Using VASP 6.6.1 with r2SCAN, the formation energy and minimum direct gap were calculated for 15 crystals of three elements, and the results are gathered in the table. The mean atomic mass is included for reference. It follows from the formula and is not an outcome of the calculations.

| crystal | formation energy (eV/atom) | minimum direct gap (eV) | mean atomic mass (u) |
|---|---|---|---|
| YAlO3 (P3m1) | -3.3185 | 3.776 | 32.78 |
| SrSnS2 (P2_1/c) | -1.4872 | 1.728 | 67.61 |
| BeSiN2 (Pca2_1) | -1.3292 | 5.336 | 16.28 |
| ZrSi2N4 (P2_1/m) | -1.3245 | 2.303 | 29.06 |
| Cs2GeSe3 (C2/m) | -1.0709 | 2.138 | 95.89 |
| RbTaN2 (R-3m) | -0.9423 | 2.098 | 73.61 |
| KLi2Sb (Heusler) | -0.6355 | 2.192 | 43.68 |
| RbMgBi (P4/nmm) | -0.6196 | 0.886 | 106.25 |
| IrGeP (Pmn2_1) | -0.5420 | 0.661 | 98.61 |
| In2TeS (Ima2) | -0.4571 | 0.183 | 97.32 |
| GaIn2As3 (Imm2) | -0.4032 | 0.220 | 87.35 |
| Ga2In3As5 (Imm2) | -0.4014 | 0.239 | 85.85 |
| GaCuSe2 (P6_3/mmc) | -0.3007 | 0.497 | 72.80 |
| GaIn3N4 (R-3m) | 0.0310 | 0.805 | 58.78 |
| Si3Ge4Sn (P-43m) | 0.0650 | 0.502 | 61.69 |

The formation energy and the minimum direct gap tend to run counter to each other, with a higher formation energy generally accompanied by a smaller minimum direct gap. Not every crystal follows this pattern. Compare GaIn3N4 and In2TeS, whose formation energy values are 0.0310 eV/atom and -0.4571 eV/atom, respectively. Although the formation energy of GaIn3N4 is higher, its minimum direct gap (0.805 eV) is larger than that of In2TeS (0.183 eV). The formation energy spans from -3.3185 eV/atom for YAlO3 up to 0.0650 eV/atom for Si3Ge4Sn. With a formation energy of -1.3292 eV/atom for BeSiN2 and -1.3245 eV/atom for ZrSi2N4, the two are almost alike in this respect, but their minimum direct gap is quite different: 5.336 eV against 2.303 eV. On average, the formation energy comes to -0.2686 eV/atom for the 4 crystals that contain gallium and to -1.0602 eV/atom for the others.